**Crystals of space group P2/m that contain sulfur: lattice parameter b, mean nearest-neighbour distance and density**

The table covers 16 crystals of space group P2/m that contain sulfur. Its columns give the lattice parameter b, mean nearest-neighbour distance and density, as calculated with SevenNet-l3i5 in SevenNet 0.13.0. The mean atomic mass comes from the formula alone, not from the calculations.

```
crystal	mean atomic mass (u)	b (Å)	mean nearest-neighbour distance (Å)	density (g/cm³)
Sn6Se5S	95	4.2595	2.991	5.772
CsLuSeS	105	4.1140	2.957	5.782
MgSnPb4S6	97	4.1299	2.836	6.386
Cd6Se5S	92	4.0377	2.823	6.544
ZnHgPb6S8	110	4.2931	2.662	6.698
ZrPdTe2S2	86	3.7644	2.608	5.702
LiScNbS4	39	3.5650	2.525	3.315
LiScTaS4	52	3.5579	2.514	4.411
ZrCrAgS4	54	3.6152	2.499	4.311
AlCdS2Cl	48	3.4816	2.468	3.334
Y4S3O3	50	3.6928	2.429	4.468
ZnReS4	63	3.5189	2.364	6.169
InAgSO	68	3.5427	2.317	6.127
Sc4S3O3	32	3.3553	2.258	3.413
FeRuS4	48	3.4929	2.227	5.451
ReMoC2S2	62	3.0186	2.169	7.080
```

The lattice parameter b of ZnHgPb6S8 is 4.2931 Å. This is the largest value in the table. The lattice parameter b of ReMoC2S2 is the smallest, at 3.0186 Å. Most crystals with a larger lattice parameter b also show a larger mean nearest-neighbour distance. Compare ZnHgPb6S8 and CsLuSeS. The lattice parameter b is 4.2931 Å for ZnHgPb6S8 and 4.1140 Å for CsLuSeS. The mean nearest-neighbour distance is 2.662 Å for ZnHgPb6S8 and 2.957 Å for CsLuSeS. So ZnHgPb6S8 has the larger lattice parameter b but the smaller mean nearest-neighbour distance.